# Calculated substitution energy and density of states near the Fermi level of point defects in crystals that contain hafnium

All substitution energy and density of states near the Fermi level values for the 12 point defects in crystals that contain hafnium below were calculated in SIESTA 5.4.2 at the PBE level.

```
crystal     crystal structure                      defect  substitution energy (eV)  DOS within 0.4 eV of the Fermi level (states/eV per atom)
HfTi4N5                  C2/m   O-doped, cell of 30 atoms                     −1.30                                                        0.4
HfV2MoO8                 Cmmm  Nb-doped, cell of 24 atoms                     −0.93                                                        0.4
HfTiSi4                  P2/c  Nb-doped, cell of 24 atoms                     −0.13                                                        0.3
Hf5TiN6                 P-3m1  Zr-doped, cell of 48 atoms                     −0.10                                                        0.3
HfC                 rock salt   P-doped, cell of 32 atoms                      0.54                                                        0.2
HfCdAu2Sn2                R3m   P-doped, cell of 24 atoms                      0.60                                                        0.3
HfMoC                    P3m1  Mn-doped, cell of 27 atoms                      1.44                                                        0.6
HfNbGa4                  Pmmm   W-doped, cell of 36 atoms                      1.57                                                        0.5
HfTiSbP                P6_3mc  Cl-doped, cell of 32 atoms                      1.87                                                        0.4
Hf2Ti2C3N                R-3m  Mn-doped, cell of 32 atoms                      2.85                                                        0.2
Hf3TiN2                    Cc  Sn-doped, cell of 36 atoms                      3.01                                                        0.5
Zr2HfN3                 P-3m1  Sn-doped, cell of 24 atoms                      6.24                                                        0.3
```

The values give no clear sign that the substitution energy depends on the density of states near the Fermi level here.

All defects considered here are neutral, with energies given for atoms exchanged with the pure elements.